### Volume per atom, formation energy and density of crystals that contain tantalum

The following table contains calculated volume per atom, formation energy and density for 12 crystals that contain tantalum. The calculations used PBEsol as implemented in VASP 6.6.1. The mean atomic mass is determined by the formula and requires no calculation.

| crystal | structure | mean atomic mass (u) | volume per atom (Å³) | formation energy (eV/atom) | density (g/cm³) |
|---|---|---|---|---|---|
| TaWMo2P4 | P3m1 | 85 | 16.037 | −0.02 | 8.81 |
| TaNbAs2 | Pm | 106 | 19.620 | −0.05 | 8.96 |
| TaCu | Cmcm | 122 | 14.591 | 0.11 | 13.91 |
| TaPt | Pmma | 188 | 15.943 | −0.65 | 19.58 |
| TaNbSi | Ima2 | 101 | 15.897 | −0.62 | 10.51 |
| ZrTaC2 | P3m1 | 74 | 11.780 | −0.83 | 10.44 |
| TaWMo4P6 | Pmm2 | 78 | 14.377 | −0.75 | 8.99 |
| HfTi6TaSi8 | Pmm2 | 54 | 14.655 | −0.56 | 6.17 |
| TaNb5N6 | P-6 | 61 | 11.232 | −1.37 | 8.99 |
| Ta2NbP3 | P3m1 | 91 | 18.702 | −0.12 | 8.11 |
| K3TaNb2O9 | Cm | 42 | 12.775 | −2.68 | 5.44 |
| Ta2Nb2CN3 | Cmmm | 75 | 10.656 | −1.06 | 11.72 |

A higher formation energy tends to accompany a larger volume per atom, though not in every case. Contrary to this tendency, the volume per atom of TaCu (14.591 Å³) is smaller than that of TaPt (15.943 Å³), even though the formation energy of TaCu (0.11 eV/atom) is higher than that of TaPt (−0.65 eV/atom).